### Mean nearest-neighbour distance and density of states near the Fermi level of crystals that contain silicon

The table lists mean nearest-neighbour distance and density of states near the Fermi level for 17 crystals that contain silicon, calculated with PBE in the unnamed plane-wave code.

```
crystal,structure,mean nearest-neighbour distance (Å),DOS within 0.2 eV of the Fermi level (states/eV per atom)
Si4Ge2SnC3,R3m,2.075,0.13
CoCuSi4,R-3m,2.329,0.28
NiPdSi4Ge2,Pm,2.386,0.29
TiTaSi2Ge2,F222,2.591,0.30
NbSi2,I4/mmm,2.692,0.31
HfTiSi2Ge2,F222,2.643,0.36
Co3NiSi3Ge,R3,2.335,0.41
PtSi,zinc blende,2.351,0.41
Si3Sn2Pb3,Pm,2.599,0.41
Co2RuSi6,Immm,2.340,0.46
Ta2SiC,P4/mmm,2.415,0.46
Nb3Co2NiSi3,P3m1,2.394,0.52
HfVSi4,Amm2,2.520,0.60
Ti3TaSi4,Pmmm,2.603,0.61
CoWSi2,P4/mmm,2.548,0.64
W2SiC,R-3m,2.277,0.66
LaNi2Si2,I4/mmm,2.517,0.77
```

The density of states near the Fermi level is highest for LaNi2Si2, at 0.77 states/eV per atom, and lowest for Si4Ge2SnC3, at 0.13 states/eV per atom. The density of states near the Fermi level varies without clear regard to the mean nearest-neighbour distance. The mean nearest-neighbour distance of TiTaSi2Ge2 (2.591 Å) is close to that of Ti3TaSi4 (2.603 Å), yet their density of states near the Fermi level differs clearly, 0.30 states/eV per atom against 0.61 states/eV per atom.